## Calculated minimum direct gaps across crystals of four elements

For 9 crystals of four elements, we calculated minimum direct gaps with r2SCAN as implemented in VASP, and the results are collected below. For the structures, we relied on a prior relaxation with PBE+D3(BJ). The formula alone gives the mean atomic mass, so that column does not depend on the calculations.

\begin{tabular}{lrrr}
\hline
crystal & structure & minimum direct gap (eV) & mean atomic mass (u) \\
\hline
BiSbTe2Se & R3m & 0.17 & 133.0 \\
Bi4Te4SeS & C2/m & 0.31 & 145.7 \\
LiInPI & R3m & 1.31 & 69.9 \\
SbAsTe2Se & R3m & 0.32 & 106.2 \\
AlCuI3Br & Cm & 1.17 & 91.9 \\
LiInPBr & R3m & 1.66 & 58.2 \\
LiInPCl & R3m & 1.90 & 47.0 \\
AlCuBr2Cl2 & Cm & 2.02 & 53.5 \\
MgZnSn2O4 & P4mm & 1.74 & 48.9 \\
\hline
\end{tabular}

The largest minimum direct gap in the table belongs to AlCuBr2Cl2 (2.02 eV), the smallest to BiSbTe2Se (0.17 eV). The minimum direct gap and the mean atomic mass tend to move in opposite directions: where the minimum direct gap is larger, the mean atomic mass is mostly lower. Look at Bi4Te4SeS and BiSbTe2Se to see that the rule is not strict: Bi4Te4SeS has a larger minimum direct gap (0.31 eV against 0.17 eV), but a higher mean atomic mass (145.7 u against 133.0 u). The 3 crystals that contain selenium have a mean minimum direct gap of 0.27 eV, and the others one of 1.63 eV. Look at LiInPCl 1.90 eV, LiInPBr 1.66 eV, LiInPI 1.31 eV: a single element moves down its group, and the minimum direct gap goes down every time.